**Formation energy, net spin moment per atom and volume per atom of crystals of space group P-6m2 that contain platinum**

This entry collects the formation energy, net spin moment per atom and volume per atom of 11 crystals of space group P-6m2 that contain platinum. All values come from PBEsol calculations run in VASP.

\begin{tabular}{lrrr}
\hline
crystal & formation energy (eV/atom) & net moment per atom (μB) & volume per atom (Å³) \\
\hline
Fe6NiPt & 0.0489 & 0.8 & 10.80 \\
Co6NiPt & -0.0374 & 1.4 & 11.05 \\
Co4PtGe & 0.0039 & 0.9 & 11.91 \\
FeCo2Pt & 0.0719 & 1.5 & 12.08 \\
MnFe2Pt & 0.1708 & 2.2 & 12.93 \\
ZrCo6Pt4Si2 & -0.2905 & 0.6 & 13.01 \\
Co3Pt2Re3 & -0.0292 & 0.3 & 13.11 \\
GaCo2Pt2Ge & -0.2206 & 0.4 & 13.43 \\
Y2Fe2Ni6CuPt & -0.2792 & 0.6 & 13.90 \\
YFeNi3Pt & -0.3339 & 0.6 & 14.32 \\
YFePt4 & -0.5247 & 0.4 & 17.19 \\
\hline
\end{tabular}

The volume per atom ranges from 10.80 Å³ for Fe6NiPt to 17.19 Å³ for YFePt4. On the whole, the volume per atom runs against the formation energy. Where the formation energy is higher, the volume per atom is usually smaller. Compare MnFe2Pt with Co6NiPt. The former has the higher formation energy, 0.1708 eV/atom against -0.0374 eV/atom, but its volume per atom is larger, 12.93 Å³ against 11.05 Å³. A mean volume per atom of 15.14 Å³ is found for the 3 crystals that contain yttrium, compared with 12.29 Å³ for all other entries.